For 7 crystals of space group P-6 that contain phosphorus, we calculated the density and lattice parameter a with SevenNet-0 in SevenNet, and the results are gathered in the table below. We should keep in mind that the mean atomic mass comes from the formula alone, not from the calculations.

| crystal | density (g/cm³) | mean atomic mass (u) | a (Å) |
|---|---|---|---|
| Hf2Ru2AsP | 11.601 | 110.8 | 6.513 |
| Ti2Co12P7 | 7.139 | 48.6 | 8.899 |
| Ta2Co12P7 | 8.921 | 61.2 | 8.942 |
| Ca3Ag3AsP2 | 5.166 | 64.5 | 7.129 |
| Hf2Co12P7 | 8.742 | 61.0 | 8.930 |
| Mn3Ni3AsP2 | 7.382 | 53.1 | 5.906 |
| Ca3Ag3SbAsP | 5.537 | 74.6 | 7.296 |

In this table, the mean atomic mass and the density show no clear relation to each other. Hf2Ru2AsP has the highest density of the table, 11.601 g/cm³. At the other end is Ca3Ag3AsP2, with 5.166 g/cm³.